Calculated maximum gap near the Fermi level, distance to the site's neighbours, substitution energy and change in volume per atom for cadmium-doped crystals

Calculations with r2SCAN+rVV10 in the unnamed code were carried out for 9 cadmium-doped crystals. The table lists the resulting maximum gap near the Fermi level, distance to the site's neighbours, substitution energy and change in volume per atom.

```
crystal     crystal structure                      defect  max. gap near the Fermi level (eV)  mean distance to neighbours (Å)  substitution energy (eV)  change in volume (%)
Ga3InP4                  Amm2  Cd-doped, cell of 32 atoms                               1.294                            2.484                      1.21                 -0.30
In3AgP2Se2              P-4m2  Cd-doped, cell of 32 atoms                               0.556                            2.544                      0.86                 -0.41
PbTiO3                   P4mm  Cd-doped, cell of 40 atoms                               2.271                            2.198                      9.47                  5.88
GeSe                     Pnma  Cd-doped, cell of 32 atoms                               0.941                            2.652                     -0.32                  0.21
GeBi2Te4                 R-3m  Cd-doped, cell of 28 atoms                               0.907                            3.081                      0.19                 -2.41
YScGaN3                  P3m1  Cd-doped, cell of 24 atoms                               1.448                            2.359                      6.45                  1.27
Li2O                     Pnma  Cd-doped, cell of 48 atoms                               3.198                            2.340                      5.01                  6.71
MgSe              zinc blende  Cd-doped, cell of 54 atoms                               3.163                            2.640                      1.47                  0.31
CaSc2O4                  Cmcm  Cd-doped, cell of 42 atoms                               3.365                            2.385                      4.34                 -0.15
```

As a rule, where the change in volume per atom was larger, the substitution energy was higher too. Cd-doped GeSe and Cd-doped Ga3InP4 went against this trend. Cd-doped GeSe had the larger change in volume per atom of the two (0.21 % against -0.30 %), yet its substitution energy was lower: -0.32 eV against 1.21 eV. The upper end of the change in volume per atom range was 6.71 %, for Cd-doped Li2O. The lower end was -2.41 %, for Cd-doped GeBi2Te4.

Defect energies were computed for neutral defects, with atoms exchanged against the pure elements.